For 10 crystals that contain oxygen, the Poisson's ratio, band gap, Debye temperature and longitudinal speed of sound given below were computed with the unnamed code at the r2SCAN level.

| crystal | Poisson's ratio | band gap (eV) | elastic Debye temperature (K) | longitudinal speed of sound (km/s) |
|---|---|---|---|---|
| CrReO4 (P-43m) | 0.419 | 0.2 | 222.3 | 4.24 |
| LaInCu2O4 (C2/m) | 0.394 | 1.5 | 290.2 | 5.18 |
| SrO2 (I4/mmm) | 0.262 | 3.5 | 441.7 | 5.65 |
| MoO3 (Cmcm) | 0.292 | 1.9 | 472.2 | 6.36 |
| Sc2InCuO4 (P-6m2) | 0.315 | 0.0 | 473.6 | 6.51 |
| Ce3ZrO8 (Pm-3m) | 0.321 | 2.2 | 495.5 | 6.77 |
| CaCuO2 (P4/mmm) | 0.271 | 0.0 | 572.6 | 6.98 |
| ZrGe2SnO8 (P-1) | 0.276 | 3.4 | 682.1 | 7.96 |
| ScAlO3 (R3c) | 0.263 | 5.3 | 803.9 | 9.15 |
| CO2 (P4_12_12) | 0.117 | 7.5 | 1127.7 | 10.28 |

With Poisson's ratio values of 0.271 and 0.276, CaCuO2 and ZrGe2SnO8 are nearly matched, yet their band gap is 0.0 eV and 3.4 eV, respectively. With some exceptions, the crystals with a higher Poisson's ratio show a smaller band gap. One departure from the trend concerns Ce3ZrO8 and CaCuO2: the Poisson's ratio of Ce3ZrO8 is higher (0.321 versus 0.271), yet its band gap (2.2 eV) is larger than that of CaCuO2 (0.0 eV). Likewise, LaInCu2O4 does not follow the trend when compared with Sc2InCuO4: its Poisson's ratio is higher (0.394 against 0.315), whereas its band gap, at 1.5 eV, is larger than the 0.0 eV of Sc2InCuO4. The mean band gap is 0.5 eV for the 3 crystals that contain copper and 3.4 eV for all others.